### Computed maximum atomic spin moment and maximum gap near the Fermi level across point defects in crystals that contain arsenic

Calculated with PBE in Quantum ESPRESSO 7.5, the maximum atomic spin moment and maximum gap near the Fermi level of 19 point defects in crystals that contain arsenic are collected in the table below.

```
crystal      crystal structure                                                defect  max. spin moment of an atom (μB)  max. gap near the Fermi level (eV)
Mg2As2O7                  C2/m                                               7.14% P                              0.36                                0.77
Tl2SnAs2S6                 P-3                          Tl vacancy, cell of 32 atoms                              0.05                                1.02
Y4AsClO4                  P2/m             Y vacancy (site 2 of 2), cell of 29 atoms                              0.17                                0.99
Li2BiAsO6                   R3                     Bi interstitial, cell of 41 atoms                              0.18                                1.90
Ga4In2As5P                  Pm                            Ti-doped, cell of 24 atoms                              0.62                                0.31
Al3As2P                     Cm                      P interstitial, cell of 37 atoms                              0.12                                0.63
Mn2AsPS6                     –                   Mn vacancy, sheet, cell of 29 atoms                              2.47                                0.26
BAsO4                      I-4                           B vacancy, cell of 29 atoms                              0.33                                1.48
TaAsO5                  P4/nmm                          Ta vacancy, cell of 27 atoms                              1.22                                3.04
LiCrAsBr                  P3m1                          As vacancy, cell of 35 atoms                              3.36                                0.43
Cs3As5O9                  P31m            As vacancy (site 2 of 2), cell of 33 atoms                              0.35                                2.44
Al3Ga2As3P2                 Cm            As vacancy (site 2 of 3), cell of 29 atoms                              0.14                                0.78
AlAs               zinc blende                   Al-on-As antisite, cell of 32 atoms                              0.24                                0.56
Al4SbAs3                 P-43m                          Sb vacancy, cell of 31 atoms                              0.06                                0.80
Al2AsP                    P3m1   Al vacancy (next to 3 As and 1 P), cell of 35 atoms                              0.22                                1.38
Sc2AsPO8                 I-4m2            Sc vacancy (site 1 of 2), cell of 35 atoms                              0.35                                3.33
LiAsF6                     R-3                            Sn-doped, cell of 32 atoms                              0.11                                5.10
Ga5InAsP5                 P3m1                                                 5% Ti                              0.64                                0.29
Al2SbAs                   P3m1  Al vacancy (next to 3 As and 1 Sb), cell of 35 atoms                              0.05                                0.39
```

In this set, knowing the maximum gap near the Fermi level of a crystal says little about its maximum atomic spin moment.